For this report I calculated the density and minimum direct gap of 13 crystals of space group R-3m, using r2SCAN in GPAW 26.7.0, and the results are gathered in the table below. The column for mean atomic mass follows from the formula alone and did not need any calculation.

```
crystal      density (g/cm³)  minimum direct gap (eV)  mean atomic mass (u)
SiGe                   3.896                    0.818                    50
Cs2ZrZn3F12            4.252                    4.403                    43
MgSe2                  4.068                    0.389                    61
CsBiSe2                6.043                    1.722                   125
CaP2C                  1.748                    1.057                    29
YTlSe2                 6.453                    2.410                   113
InAgO2                 7.162                    1.497                    64
SrCa2P2O8              3.850                    6.097                    28
GaAs                   5.169                    0.876                    72
NaCuI2                 5.011                    1.974                    85
NaCuBr2                4.551                    1.809                    62
TlBiTe2                7.835                    0.595                   167
GaIn3H12               2.836                    2.330                    27
```

The data suggest that the mean atomic mass tends to increase with the density, even if not every crystal follows this. InAgO2 goes against this. Its density is higher than that of CsBiSe2 (7.162 g/cm³ against 6.043 g/cm³), yet its mean atomic mass is lower (64 u against 125 u). CsBiSe2 has heavier atoms than InAgO2, yet it is the less dense crystal. This is because density equals the mean atomic mass divided by the volume per atom, and each atom in CsBiSe2 occupies more room (34.334 Å³ against 14.762 Å³). Of the crystals in the table, TlBiTe2 has the highest density (7.835 g/cm³) and CaP2C has the lowest density (1.748 g/cm³).